Ran 7 crystals of space group Pmn2_1 in MACE 0.3.16 with MACE-MPA-0. The table lists the resulting volume per atom and density.

\begin{tabular}{lrr}
\hline
crystal & volume per atom (Å³) & density (g/cm³) \\
\hline
PdRuGe2 & 15.68 & 9.338 \\
LuHO2 & 10.83 & 7.969 \\
MgSnO2 & 15.30 & 4.748 \\
GaInAs2 & 26.68 & 5.204 \\
NiCuAuSn & 15.46 & 11.755 \\
FePdB2 & 9.24 & 8.260 \\
RuAsN & 12.93 & 8.135 \\
\hline
\end{tabular}

- GaInAs2 has the largest volume per atom in the table, 26.68 Å³. FePdB2 has the smallest, 9.24 Å³.
- Volume per atom and density do not follow each other here in any clear way.
- For density we take the mean atomic mass and divide it by the volume per atom. In u and Å³, the factor 1.6605 converts this to g/cm³.